**Density, volume per atom and minimum direct gap for a set of crystals that contain sulfur**

The following table collects the calculated density, volume per atom and minimum direct gap of 11 crystals that contain sulfur. The calculations were carried out in SIESTA 5.4.2 at the vdW-DF-cx level. Mean atomic masses are included for reference. They are fixed by the formula and are not calculated quantities.

| crystal | structure | density (g/cm³) | volume per atom (Å³) | minimum direct gap (eV) | mean atomic mass (u) |
|---|---|---|---|---|---|
| KTaS3 | R3c | 4.7 | 22.5 | 0.61 | 63 |
| Bi2S2O | P4/nmm | 7.5 | 22.0 | 0.87 | 100 |
| HfPtS4 | P2/m | 7.0 | 19.9 | 0.84 | 84 |
| Zn2SeS | P-4m2 | 4.8 | 21.0 | 1.74 | 60 |
| TiNiP2S6 | C2 | 3.2 | 19.0 | 0.36 | 36 |
| Pb2TeS | R-3m | 7.9 | 30.1 | 0.62 | 144 |
| LuSBr | Pmmn | 5.9 | 26.8 | 2.49 | 96 |
| Sn3TeSe4S | Cm | 5.7 | 26.8 | 0.47 | 92 |
| NaBiS2 | I4_1/amd | 5.2 | 23.7 | 0.92 | 74 |
| Cd2SeS | R3m | 5.3 | 26.5 | 0.75 | 84 |
| MgS | P6_3mc | 2.0 | 23.4 | 3.43 | 28 |

With respect to the minimum direct gap, the extremes are MgS at 3.43 eV and TiNiP2S6 at 0.36 eV. A relation between the minimum direct gap and the mean atomic mass is not apparent from these data. For KTaS3 and Pb2TeS, nearly equal values of minimum direct gap (0.61 eV, 0.62 eV) are accompanied by clearly different values of mean atomic mass (63 u, 144 u).